## Computed values of density, band gap and volume per atom in crystals that contain selenium

Quantum ESPRESSO was used with AM05 to calculate density, band gap and volume per atom. The calculations cover 14 crystals that contain selenium. The table below gives the results. Unlike the other values, the mean atomic mass requires no calculation. The formula determines it.

| crystal | structure | mean atomic mass (u) | density (g/cm³) | band gap (eV) | volume per atom (Å³) |
|---|---|---|---|---|---|
| BaSe | rock salt | 108.15 | 5.020 | 1.9 | 35.78 |
| Cd2TeSe | P-4m2 | 107.85 | 5.662 | 0.4 | 31.63 |
| HgSe | zinc blende | 139.78 | 7.978 | 0.0 | 29.09 |
| PbSe | rock salt | 143.09 | 8.287 | 0.3 | 28.67 |
| Hg2SeS | P-4m2 | 128.05 | 7.741 | 0.0 | 27.47 |
| Zn2TeSe | P-4m2 | 84.33 | 5.549 | 1.0 | 25.24 |
| AlGaIn2Se6 | P-6m2 | 80.02 | 5.430 | 0.0 | 24.47 |
| ZrZnCuAgSe4 | I-4 | 80.49 | 5.568 | 0.8 | 24.01 |
| ZrSe2 | P4_2/nmc | 83.06 | 5.915 | 0.4 | 23.32 |
| Zr3HfSe8 | P-43m | 90.33 | 6.454 | 0.5 | 23.24 |
| ZrZnCu2Se4 | I-42m | 74.95 | 5.520 | 0.8 | 22.55 |
| Zn3HgSeS3 | P3m1 | 71.49 | 5.508 | 0.8 | 21.55 |
| Be2Hg2SeS3 | P3m1 | 74.29 | 6.070 | 0.5 | 20.33 |
| Be3HgSeS3 | P3m1 | 50.35 | 4.807 | 1.3 | 17.39 |

As a rule, the density is lower in crystals whose band gap is larger. The tendency does not hold for every pair. For Zr3HfSe8, the band gap is larger than for AlGaIn2Se6 (0.5 eV and 0.0 eV), but the density is higher (6.454 g/cm³ and 5.430 g/cm³). The highest density in the table is that of PbSe, 8.287 g/cm³. The lowest is that of Be3HgSeS3, 4.807 g/cm³. The band gaps here were calculated with AM05. Such band gaps are usually smaller than measured ones.